# Calculated band gap, formation energy and volume per atom for crystals of space group P3

This table collects calculated band gap, formation energy and volume per atom for 11 crystals of space group P3, obtained with PBEsol in the unnamed plane-wave code.

```
crystal,band gap (eV),formation energy (eV/atom),volume per atom (Å³)
Si6Ge2Sn3C,0.00,0.19,21.40
Si6GeSn3C2,0.50,0.19,19.13
Ca3Ag3AsP2,0.00,-0.81,19.61
Ti3Ir3SiGe2,0.00,-0.83,14.82
AlGaI6O18,3.12,-0.85,13.99
Sc3Al3Ga3In2BN12,1.72,-0.93,11.84
Sc3Al3Ga2B4N12,1.84,-0.96,9.75
NiAuF6,0.00,-1.23,12.96
Ba2GaIn3O8,1.62,-1.88,18.11
SrAlGaGe2O8,3.32,-2.26,14.88
Ba2AlGa3O8,3.30,-2.45,15.49
```

Crystals with a larger band gap mostly have a lower formation energy. The tendency does not hold for AlGaI6O18 and NiAuF6. Although the band gap of AlGaI6O18 is larger (3.12 eV against 0.00 eV), its formation energy is higher (-0.85 eV/atom against -1.23 eV/atom).